The electron affinity and minimum direct gap of sheets that contain tin

For 7 sheets that contain tin, the table shows the electron affinity and minimum direct gap. These were obtained from HSEsol calculations in VASP. The geometry of each crystal was relaxed beforehand, using PBE+D3(BJ).

| crystal | form | electron affinity (eV) | minimum direct gap (eV) |
|---|---|---|---|
| SnSe2 | 4 layers | 5.254 | 1.49 |
| SnS2 | turned 180°, S over Sn | 5.174 | 2.43 |
| SnO2 | parallel, O over a deeper O | 5.844 | 4.10 |
| GeSn3Se8 | 2 layers | 5.549 | 0.98 |
| GeSnSe4 | 2 layers | 5.608 | 0.84 |
| ZrSnS4 | 2 layers | 6.287 | 1.71 |
| SnSeS | 2 layers | 5.094 | 1.87 |

The data give no clear trend between the electron affinity and the minimum direct gap. At the top of the range in minimum direct gap stands SnO2, with 4.10 eV. At the bottom stands GeSnSe4, with 0.84 eV. Among the crystals, 4 contain selenium. Their mean minimum direct gap is 1.29 eV, against 2.75 eV for the rest.